Here you will find calculated values of the volumes per atom for 13 crystals that contain selenium. The calculations were done with PBEsol in VASP. The mean atomic mass needs no calculation. It is given by the formula of each crystal.

| crystal | structure | mean atomic mass (u) | volume per atom (Å³) |
|---|---|---|---|
| Pb7TeSe6 | C2/m | 146.56 | 29.08 |
| SnPb6Se7 | R-3 | 136.76 | 28.10 |
| Ga2In2Te3Se | Fmm2 | 103.86 | 27.62 |
| PbSeO | P2_13 | 100.72 | 19.33 |
| Cd3PbSe2S2 | Cm | 95.81 | 28.52 |
| Sc3PbSe4 | Pm-3m | 82.24 | 22.02 |
| AlMo4Se8 | F-43m | 80.20 | 19.96 |
| Mg4Te3Se | Pm-3m | 69.87 | 24.47 |
| Pd4SeS7 | R3 | 60.76 | 17.06 |
| Zn3SeS2 | P6_3mc | 56.54 | 20.28 |
| LiTiSe2 | P-3m1 | 53.19 | 17.69 |
| LiPSe2 | C2/m | 48.96 | 19.69 |
| Ti5SeS3 | Cm | 46.05 | 16.25 |

In most cases, a crystal whose mean atomic mass is higher also has a volume per atom that is larger, although there are exceptions. Compare PbSeO with Mg4Te3Se. Although PbSeO has the higher mean atomic mass (100.72 u, against 69.87 u for Mg4Te3Se), its volume per atom of 19.33 Å³ is smaller than the 24.47 Å³ of Mg4Te3Se. The 3 crystals that contain tellurium have a mean volume per atom of 27.06 Å³, and the others one of 20.89 Å³.